The table below lists maximum gap near the Fermi level and defect formation energy for 11 point defects in crystals that contain tellurium, calculated with PBEsol in Quantum ESPRESSO 7.5.

```
crystal	crystal structure	defect	max. gap near the Fermi level (eV)	defect formation energy (eV)
ZnTe	P6_3mc	Zn vacancy (site 2 of 2), cell of 31 atoms	1.28	1.296
Zn6Te5Se	P3m1	Te vacancy (site 4 of 5), cell of 35 atoms	0.69	3.062
ZnCdTe2	P3m1	Cd vacancy, cell of 35 atoms	0.80	2.019
Sb2TeSeS	–	Te vacancy (3-fold site), sheet, cell of 19 atoms	0.40	1.094
Na2Te	antifluorite	Li interstitial, cell of 25 atoms	1.79	0.707
PbTe	rock salt	Cu interstitial, cell of 33 atoms	0.43	0.819
GeSb2Te3S	–	Sb vacancy (site 1 of 2), sheet, cell of 27 atoms	0.30	1.023
ZnBe2Cd3Te6	P1	Te vacancy (site 4 of 6), cell of 35 atoms	1.51	2.882
NaSbTeSe	R3m	Se-on-Sb antisite, cell of 28 atoms	0.31	1.715
Zn2TeSe	R3m	Te-on-Se antisite, +0.5% biaxial strain in the (0001) plane, cell of 28 atoms	0.66	0.444
Zn4TeSe2S	P-42m	Se-on-S antisite, cell of 32 atoms	1.03	0.209
```

The data show no consistent pattern between maximum gap near the Fermi level and defect formation energy.

Only neutral defects are considered. The atoms involved are exchanged with the pure elements.